## Crystals of space group R3m and their band gaps

For 10 crystals of space group R3m, we calculated the band gaps with TPSS, running VASP. Here is what came out. The crystal structures were relaxed beforehand with PBEsol. We did not calculate the mean atomic mass. It is simply worked out from the formula.

| crystal | band gap (eV) | mean atomic mass (u) |
|---|---|---|
| VTl3SeS3 | 1.57 | 104.90 |
| GaInP2 | 0.86 | 61.62 |
| InAuTeSe | 0.00 | 129.59 |
| TaNbCo9Mo | 0.00 | 75.02 |
| Si7Ge3 | 0.37 | 41.45 |
| K2TaNbO6 | 2.10 | 44.80 |
| Ag2IBr | 1.27 | 105.64 |
| GaInBi2 | 0.00 | 150.63 |
| ScGa3B3 | 0.00 | 40.94 |
| AlGa2In2Sb5 | 0.00 | 100.49 |

We see no clear relation between the mean atomic mass and the band gap in this table.